Using VASP and PW91, I worked out the mean nearest-neighbour distance, lattice parameter c and effective hole mass of 8 crystals of space group R3. The results are gathered in the table. No calculation lies behind the mean atomic mass. The formula fixes it.

```
crystal     mean atomic mass (u)  mean nearest-neighbour distance (Å)   c (Å)  hole mass (mₑ)
Li2TaNbSe6                  76.2                                2.517  17.614           0.488
AlGa2InS6                   47.4                                2.420  17.032           0.651
Li2TaNbS6                   48.0                                2.376  16.966           0.753
LaLuYScO6                   54.4                                2.183  17.130           1.358
LiTaNbHO6                   37.8                                1.769  14.273           1.726
Sc2GaInO6                   37.0                                2.041  14.331           1.814
Li2TaNbO6                   38.4                                1.949  14.013           2.207
NaLiTaNbO6                  40.0                                1.985  13.922           2.909
```

- Of all the crystals in the table, Li2TaNbSe6 has the largest lattice parameter c, 17.614 Å. The smallest lattice parameter c, 13.922 Å, belongs to NaLiTaNbO6.
- The effective hole mass and the lattice parameter c largely move against each other: the larger the one, the smaller the other, as a rule.
- The tendency does not hold for LaLuYScO6 compared with AlGa2InS6. Although the effective hole mass of LaLuYScO6 is larger (1.358 mₑ against 0.651 mₑ), its lattice parameter c, 17.130 Å, is larger than the 17.032 Å of AlGa2InS6.
- The 5 crystals that contain oxygen have a mean lattice parameter c of 14.734 Å, the others one of 17.204 Å.